The table below lists 10 crystals of the Cu3Au type with their lattice parameter a and density. All of these values come from PBE calculations run in VASP 6.6.1.

<table>
<tr><th>crystal</th><th>a (Å)</th><th>density (g/cm³)</th></tr>
<tr><td>RuW3</td><td>3.98</td><td>17.2</td></tr>
<tr><td>Ru3S</td><td>3.80</td><td>10.2</td></tr>
<tr><td>WTe3</td><td>4.57</td><td>9.8</td></tr>
<tr><td>Cu3I</td><td>4.07</td><td>7.8</td></tr>
<tr><td>Pr3Mo</td><td>4.87</td><td>7.5</td></tr>
<tr><td>MoH3</td><td>2.91</td><td>6.7</td></tr>
<tr><td>Cs3Pt</td><td>5.68</td><td>5.4</td></tr>
<tr><td>Ba3Co</td><td>5.43</td><td>4.9</td></tr>
<tr><td>Sr3Y</td><td>5.76</td><td>3.1</td></tr>
<tr><td>Ca3Nb</td><td>4.99</td><td>2.9</td></tr>
</table>

In general, a larger lattice parameter a comes with a lower density in this table, with some exceptions. WTe3 and MoH3 go against the trend. WTe3 has the larger lattice parameter a of the two (4.57 Å versus 2.91 Å), but its density of 9.8 g/cm³ is higher than the 6.7 g/cm³ we get for MoH3. The lattice parameter a is largest for Sr3Y (5.76 Å) and smallest for MoH3 (2.91 Å).